### Calculated band gap, mean nearest-neighbour distance and formation energy of crystals that contain cadmium

For 8 crystals that contain cadmium, we calculated the band gap, mean nearest-neighbour distance and formation energy with r2SCAN in VASP 6.6.1, and the results are collected in the table below.

```
crystal     structure  band gap (eV)  mean nearest-neighbour distance (Å)  formation energy (eV/atom)
ZnCd3O4          Pmmm          0.000                                2.260                      -1.287
Cd7Sn          P4/mmm          0.000                                3.123                       0.060
MgCd5O6          P31m          0.614                                2.103                      -1.470
CdCu2WO4         I4mm          0.620                                2.000                      -0.939
Cd3Te2S            Cm          0.709                                2.669                      -0.605
MgIn4CdSe8      F-43m          1.056                                2.664                      -0.811
MgCdS2            R3m          2.419                                2.471                      -1.221
Cd2SiH2O5        Imm2          2.733                                1.504                      -1.716
```

At 0.060 eV/atom, the formation energy of Cd7Sn is the highest in the table. That of Cd2SiH2O5, -1.716 eV/atom, is the lowest. With few exceptions, the formation energy is higher where the mean nearest-neighbour distance is larger. One departure from this trend involves ZnCd3O4 and CdCu2WO4: although the mean nearest-neighbour distance of ZnCd3O4 is larger (2.260 Å versus 2.000 Å), its formation energy, -1.287 eV/atom, is lower than that of CdCu2WO4, -0.939 eV/atom. A mean formation energy of -1.353 eV/atom is found for the 4 crystals that contain oxygen, and one of -0.644 eV/atom for all others.

It should be kept in mind that calculations of this kind say nothing about whether all of these crystals can be made. Several exist only on paper.